We calculate density, net spin moment per atom and volume per atom for 6 crystals of space group Cmmm with PBE, using CP2K, and list them below. The atomic mass column needs no calculation. Each value derives from the formula.

```
crystal    density (g/cm³)  net moment per atom (μB)  mean atomic mass (u)  volume per atom (Å³)
Cr2MoO9                3.5                      0.03                    29                 13.77
MoSiO4                 5.4                      0.00                    31                  9.56
NbRuO4                 6.2                      0.17                    43                 11.50
FeNi2                  8.4                      1.39                    58                 11.35
Zr2InFeCo              7.8                      0.30                    82                 17.52
NiAg                   9.5                      0.20                    83                 14.53
```

- A higher mean atomic mass mostly goes with a higher density.
- Exceptions exist, among them Zr2InFeCo and FeNi2. The mean atomic mass of Zr2InFeCo is higher (82 u versus 58 u), while its density is lower (7.8 g/cm³ versus 8.4 g/cm³).
- Zr2InFeCo is less dense than FeNi2 even with heavier atoms, because its atoms take up more room (17.52 Å³ against 11.35 Å³). Density divides mean atomic mass by volume per atom, and here the volume term wins.
- The mean density is 5.0 g/cm³ for the 3 crystals that contain oxygen and 8.6 g/cm³ for all others.
- The density is highest for NiAg, at 9.5 g/cm³, and lowest for Cr2MoO9, at 3.5 g/cm³.